Calculations with PET-OMAD-S in UPET give the bulk modulus, mean nearest-neighbour distance and minimum optical phonon frequency of the 14 crystals that contain nitrogen shown in the table. Note on the columns: the mean atomic mass is obtained from the formula, not from the calculations.

| crystal | structure | bulk modulus (GPa) | mean atomic mass (u) | mean nearest-neighbour distance (Å) | min. optical phonon at Γ (cm⁻¹) |
|---|---|---|---|---|---|
| Zn2PbN2 | P-3m1 | 115 | 73 | 2.200 | −88 |
| Si2GeSn3N8 | Pm | 145 | 43 | 1.842 | −60 |
| HgGeAsN | P3m1 | 70 | 91 | 2.097 | 48 |
| Sc4In3N7 | R3m | 188 | 44 | 2.260 | 66 |
| Al6As2PN3 | Cm | 111 | 32 | 2.037 | 84 |
| Y3Sc2AlN6 | P3m1 | 184 | 39 | 2.289 | 86 |
| HfIn3N4 | Pm-3m | 184 | 72 | 2.320 | 90 |
| CuAsN2 | I-42d | 161 | 42 | 1.899 | 90 |
| Zn3Al2Ge3N8 | Cmm2 | 169 | 36 | 1.857 | 111 |
| YSc2InN4 | I-4m2 | 180 | 44 | 2.235 | 132 |
| V3B3N8 | P-6 | 211 | 21 | 1.630 | 133 |
| Zr2VCN2 | P3m1 | 249 | 46 | 2.182 | 144 |
| V2WN3 | P-62c | 335 | 55 | 2.086 | 196 |
| AlB3N4 | P-43m | 304 | 14 | 1.637 | 450 |

As a rule, though not without exception, a crystal with a higher minimum optical phonon frequency also has a higher bulk modulus. Compare Zn3Al2Ge3N8 and Sc4In3N7: the minimum optical phonon frequency is 111 cm⁻¹ for Zn3Al2Ge3N8 and 66 cm⁻¹ for Sc4In3N7, so Zn3Al2Ge3N8 has the higher minimum optical phonon frequency. Its bulk modulus, however, is lower: 169 GPa against 188 GPa. The highest minimum optical phonon frequency in the table belongs to AlB3N4, with 450 cm⁻¹. The lowest belongs to Zn2PbN2, with −88 cm⁻¹. A phonon frequency reported as negative in the table is an imaginary frequency. We conclude that the structure cannot be stable in the form considered.